The table below lists the density and volume per atom of 12 crystals of space group P6_3/mmc, calculated with BLYP+D3(BJ) in VASP.

\begin{tabular}{lrr}
\hline
crystal & density (g/cm³) & volume per atom (Å³) \\
\hline
BN & 2.38 & 8.65 \\
Rb & 1.69 & 84.01 \\
MoTe2 & 7.94 & 24.47 \\
Cu & 9.44 & 11.18 \\
C & 3.50 & 5.69 \\
MgO & 3.10 & 10.80 \\
SrO & 4.24 & 20.30 \\
Rh & 12.32 & 13.87 \\
Fe2Ge & 8.52 & 11.98 \\
ScTe & 5.90 & 24.28 \\
Mg & 1.96 & 20.62 \\
MoS2 & 5.13 & 17.28 \\
\hline
\end{tabular}

The density ranges from 1.69 g/cm³ for Rb to 12.32 g/cm³ for Rh. Whatever the density, the volume per atom varies without any evident dependence on it in this set. Dividing the mean atomic mass by the volume per atom gives the density, and with the mass in u and the volume in Å³ the factor 1.6605 turns this into g/cm³.